Survey of maximum atomic spin moment and change in volume per atom in point defects in crystals that contain indium

We ran PBEsol calculations in the unnamed plane-wave code for 10 point defects in crystals that contain indium. The table gives the resulting maximum atomic spin moment and change in volume per atom for each of them.

```
crystal     crystal structure                                                              defect  max. spin moment of an atom (μB)  change in volume (%)
In2FeS4                spinel                                          Se-doped, cell of 28 atoms                             3.064                   1.0
CrIn2TeO8                Cmmm                                          Br-doped, cell of 24 atoms                             2.072                   5.3
Ba3In2SeO5             P4/mmm                                           P-doped, cell of 44 atoms                             0.685                   0.1
In2CuO4                spinel                                          Zn-doped, cell of 28 atoms                             0.660                  −2.4
In2S3                    R-3c                                          Ti-doped, cell of 40 atoms                             0.562                  −0.9
In2CS                    P3m1  Ti-doped, +1% biaxial strain in the (0001) plane, cell of 36 atoms                             0.434                  −0.8
InN               zinc blende                                          Ag-doped, cell of 32 atoms                             0.376                   0.0
In2O3                    R-3c                                          Li-doped, cell of 30 atoms                             0.319                  −0.7
AlGa2InO6                  Cm                                          Zn-doped, cell of 40 atoms                             0.191                   0.6
InAgO2                   R-3m                                          Hg-doped, cell of 28 atoms                             0.057                   1.2
```

In this table, the maximum atomic spin moment and the change in volume per atom show no clear relation to each other. Among these crystals, Br-doped CrIn2TeO8 has the largest change in volume per atom, at 5.3 %, while Zn-doped In2CuO4 has the smallest change in volume per atom, at −2.4 %.